**Table of band gaps for crystals that contain chlorine**

GPAW calculations with HSE06@PBE gave the band gaps of the 13 crystals that contain chlorine in the table. All crystal structures had been relaxed with PBE+D3(BJ) before these calculations. The mean atomic mass follows directly from each formula and is not an output of the calculations.

| crystal | structure | mean atomic mass (u) | band gap (eV) |
|---|---|---|---|
| Bi4Se3SCl4 | Pm | 103.9 | 2.36 |
| ZrPtP2Cl2 | Pm | 69.9 | 0.39 |
| YTaBr3Cl5 | P1 | 68.7 | 2.77 |
| Cd2BrCl3 | P3m1 | 68.5 | 4.00 |
| TaSbCl8 | Cmmm | 58.6 | 2.05 |
| NbBiCl8 | P2 | 58.5 | 3.02 |
| ZnCdCl4 | P2/m | 53.3 | 5.02 |
| CaMgBr2Cl2 | Cm | 49.2 | 5.78 |
| ZnCl2 | P4_2/nmc | 45.4 | 5.24 |
| ZnCl2 | Pna2_1 | 45.4 | 5.43 |
| AlGaCl6 | C2 | 38.7 | 5.07 |
| MgZnCl4 | C2/m | 38.6 | 5.86 |
| AsPN2Cl4 | Cm | 34.5 | 4.32 |

MgZnCl4 has the largest band gap in the table (5.86 eV), and ZrPtP2Cl2 has the smallest band gap (0.39 eV). Crystals with a larger band gap tend to have a lower mean atomic mass. An exception: CaMgBr2Cl2 has a larger band gap than AsPN2Cl4 (5.78 eV against 4.32 eV), yet its mean atomic mass is higher (49.2 u against 34.5 u). The 4 crystals that contain zinc have a mean band gap of 5.39 eV, the others one of 3.31 eV.